The table lists net spin moments per atom for 7 crystals that contain manganese, calculated with PBE+U in GPAW. Structures were relaxed beforehand with PBE. The mean atomic mass follows directly from each formula and is not an output of the calculations.

```
crystal     structure  net moment per atom (μB)  mean atomic mass (u)
MnCoSn2O6          R3                       0.8                  44.7
MnZnO2         Pmc2_1                       1.2                  38.1
MgMnTe2         P-3m1                       1.2                  83.6
SrMn4PbO6        Cmmm                       1.4                  50.9
Li2MnCo3O8        R3m                       0.4                  26.7
La2MnFeO6       Fm-3m                       0.8                  48.5
SrMnFeAsO6         R3                       0.2                  36.9
```

SrMn4PbO6 has the largest net spin moment per atom in the table (1.4 μB), and SrMnFeAsO6 has the smallest net spin moment per atom (0.2 μB). On the whole, the net spin moment per atom is larger for crystals whose mean atomic mass is higher. An exception: La2MnFeO6 has a higher mean atomic mass than MnZnO2 (48.5 u against 38.1 u), yet its net spin moment per atom is smaller (0.8 μB against 1.2 μB).